Calculated values of the band gaps for 8 crystals of three elements are summarized below. The calculations used r2SCAN+D3(BJ) as implemented in GPAW. Prior to these calculations, the structures were relaxed with PBE. The mean atomic mass needs no calculation, since it follows from the chemical formula alone.

| crystal | band gap (eV) | mean atomic mass (u) |
|---|---|---|
| GaBiO3 (R-3c) | 2.79 | 65.3 |
| Li4PH (I4_1/a) | 1.52 | 10.0 |
| ZnIn2Te4 (I-4) | 1.24 | 115.1 |
| AlGa2As3 (C222) | 1.17 | 65.2 |
| ZnCd3Se4 (P-43m) | 1.07 | 89.8 |
| As2TeS2 (I4_1md) | 0.19 | 68.3 |
| ZnCd3O4 (P-43m) | 0.17 | 58.3 |
| Zn2CuAu (Heusler) | 0.00 | 97.8 |

The data give no clear sign that the mean atomic mass depends on the band gap. Averaged over the 4 crystals that contain zinc, the band gap is 0.62 eV. For the remaining crystals, the average is 1.42 eV.